A table of minimum optical phonon frequency, mean nearest-neighbour distance, shear modulus and formation energy for crystals of space group Cmm2

The table below lists the minimum optical phonon frequency, mean nearest-neighbour distance, shear modulus and formation energy of 8 crystals of space group Cmm2. All values were calculated with SevenNet-l3i5 in SevenNet.

| crystal | min. optical phonon at Γ (cm⁻¹) | mean nearest-neighbour distance (Å) | shear modulus (GPa) | formation energy (eV/atom) |
|---|---|---|---|---|
| ZrAg2PbTe4 | 28 | 2.86 | 3.5 | −0.407 |
| SrZrAg2Te4 | 33 | 2.84 | 10.3 | −0.735 |
| Nb2WMo3 | 40 | 2.75 | 44.0 | −0.082 |
| MnFe2NiB2 | 57 | 2.13 | 101.0 | −0.324 |
| Hf2TiNbO8 | 80 | 2.04 | 82.3 | −3.094 |
| HfGe2SnO8 | 108 | 1.95 | 103.2 | −2.041 |
| SiGeSn2O8 | 146 | 1.89 | 112.8 | −1.798 |
| Si2GeSnO8 | 178 | 1.83 | 136.4 | −2.029 |

The crystal with the highest minimum optical phonon frequency is Si2GeSnO8 (178 cm⁻¹), and the one with the lowest minimum optical phonon frequency is ZrAg2PbTe4 (28 cm⁻¹). The mean nearest-neighbour distance and the minimum optical phonon frequency put these crystals in opposite orders. The crystal at the top of one ranking is at the bottom of the other, and so on for every crystal. We can split the table into two groups. The 3 crystals that contain germanium have an average minimum optical phonon frequency of 144 cm⁻¹, and the other crystals average 48 cm⁻¹.

Calculations like these cannot show whether all of the crystals can be made, and some of them have so far existed only on paper.